# Lattice parameter a and Poisson's ratio of crystals of space group P4/nmm that contain tellurium

For 7 crystals of space group P4/nmm that contain tellurium we calculated the lattice parameter a and Poisson's ratio with PBEsol, using the unnamed plane-wave code, and the results are collected in the table below.

```
crystal   a (Å)  Poisson's ratio
BaCuTe2   4.817             0.32
ThAsTe    4.253             0.29
La2SbTe3  4.422             0.27
ThInTe    4.329             0.29
ThTeO     4.100             0.24
ThBiTe    4.462             0.32
ThSbTe    4.376             0.31
```

There is a general tendency for the lattice parameter a to be larger where the Poisson's ratio is higher. ThAsTe and La2SbTe3 run against this tendency. Although the Poisson's ratio of ThAsTe is higher, 0.29 as against 0.27, its lattice parameter a (4.253 Å) is smaller than that of La2SbTe3 (4.422 Å).